**A table of minimum direct gap, effective hole mass, formation energy and volume per atom for crystals that contain zirconium**

We calculated the minimum direct gap, effective hole mass, formation energy and volume per atom for 10 crystals that contain zirconium and collected the results in the table below. The method was SCAN, and the program was VASP.

| crystal | structure | minimum direct gap (eV) | hole mass (mₑ) | formation energy (eV/atom) | volume per atom (Å³) |
|---|---|---|---|---|---|
| Zr2Si3C5 | P3m1 | 1.1 | 0.5 | −0.15 | 12.678 |
| ZrGeSn2Se4S4 | C2 | 1.7 | 1.2 | −0.58 | 29.747 |
| ZrTiSn2O6 | P4mm | 2.2 | 0.5 | −2.58 | 13.543 |
| ZrTiPb2O6 | P4mm | 2.5 | 0.5 | −2.65 | 13.594 |
| BaZrAl2O6 | P4/mmm | 2.5 | 2.0 | −3.26 | 10.422 |
| CaZrAl2O6 | P4/mmm | 2.8 | 0.8 | −3.33 | 9.679 |
| Ba2ZrSnO6 | P4/mmm | 3.3 | 1.3 | −3.11 | 14.470 |
| ZrGeO4 | I-4m2 | 3.9 | 4.8 | −2.71 | 12.449 |
| KScZr2O6 | Pmm2 | 3.9 | 1.9 | −3.38 | 14.114 |
| KScZr2O6 | Amm2 | 4.2 | 1.8 | −3.39 | 14.036 |

As a rule, a larger minimum direct gap went along with a larger effective hole mass in this table. The rule was a tendency, and it had exceptions. The trend breaks for ZrTiPb2O6 and ZrGeSn2Se4S4. Although the minimum direct gap of ZrTiPb2O6 is larger (2.5 eV, compared with 1.7 eV for ZrGeSn2Se4S4), the effective hole mass of ZrTiPb2O6 is smaller (0.5 mₑ, compared with 1.2 mₑ). The tendency did not hold for Ba2ZrSnO6 and BaZrAl2O6 either. Although Ba2ZrSnO6 had a larger minimum direct gap (3.3 eV, compared with 2.5 eV for BaZrAl2O6), its effective hole mass (1.3 mₑ) was smaller than that of BaZrAl2O6 (2.0 mₑ).

Whether all of these crystals can be made was not something these calculations revealed. Some of them are found only on paper.